The table below gives calculated effective hole mass and band gap for 7 crystals that contain oxygen, obtained with LDA as implemented in CP2K. Before these calculations, all geometries had been optimised using r2SCAN.

| crystal | structure | hole mass (mₑ) | band gap (eV) |
|---|---|---|---|
| La2Ti2O7 | Cmc2_1 | 3.65 | 2.75 |
| LaSc3Bi2O9 | Cm | 1.25 | 2.14 |
| MgZnO2 | P-3m1 | 1.21 | 1.84 |
| Cd3Cu2Sn3O8 | C2 | 1.11 | 0.38 |
| Zn3AlInO6 | R3m | 0.72 | 0.55 |
| LaTiNO2 | Pmma | 0.39 | 0.66 |
| Zn5CdO6 | Cm | 0.26 | 0.35 |

On the whole, effective hole mass and band gap rise together: where the effective hole mass is larger, the band gap tends to be larger as well. Cd3Cu2Sn3O8 and LaTiNO2 go against this tendency. The effective hole mass of Cd3Cu2Sn3O8 is larger (1.11 mₑ compared with 0.39 mₑ), but its band gap, at 0.38 eV, is smaller than the 0.66 eV of LaTiNO2. The largest effective hole mass in the table belongs to La2Ti2O7 (3.65 mₑ), and the smallest to Zn5CdO6 (0.26 mₑ). As is usual for LDA, the calculated band gaps here are likely to be smaller than measured values. These calculations do not show whether all of these crystals can be made, and some of them exist only on paper.